### Crystals of three elements: density and mean nearest-neighbour distance

The table lists the density and mean nearest-neighbour distance of 11 crystals of three elements, calculated with PBEsol in VASP. The mean atomic mass is derived from the formula alone.

```
crystal,structure,density (g/cm³),mean atomic mass (u),mean nearest-neighbour distance (Å)
In2PdSn2,I4mm,8.39,114.7,3.017
AlIn3Sb4,Amm2,5.37,107.3,2.747
Ru6SiGe,R-3m,10.87,88.4,2.468
BaCoS2,P4/nmm,5.37,65.1,2.447
Sc8TeSe7,C2/m,5.30,65.0,2.681
Cr3Mo3Si2,R32,8.09,62.5,2.398
YAl3Ru2,P6/mmm,6.14,62.0,2.637
Ti3NbCo8,R3m,8.30,59.0,2.440
NaTaO3,R3c,7.04,50.4,2.050
Ti3TaC4,R-3m,7.58,46.6,2.160
K2TiO3,Immm,3.61,29.0,2.148
```

- The mean atomic mass and the mean nearest-neighbour distance mostly rise together across the table.
- Ru6SiGe has a higher mean atomic mass than Sc8TeSe7 (88.4 u against 65.0 u). Its mean nearest-neighbour distance, at 2.468 Å, is nevertheless smaller than the 2.681 Å of Sc8TeSe7.
- In2PdSn2 has the largest mean nearest-neighbour distance in the table (3.017 Å). The smallest belongs to NaTaO3 (2.050 Å).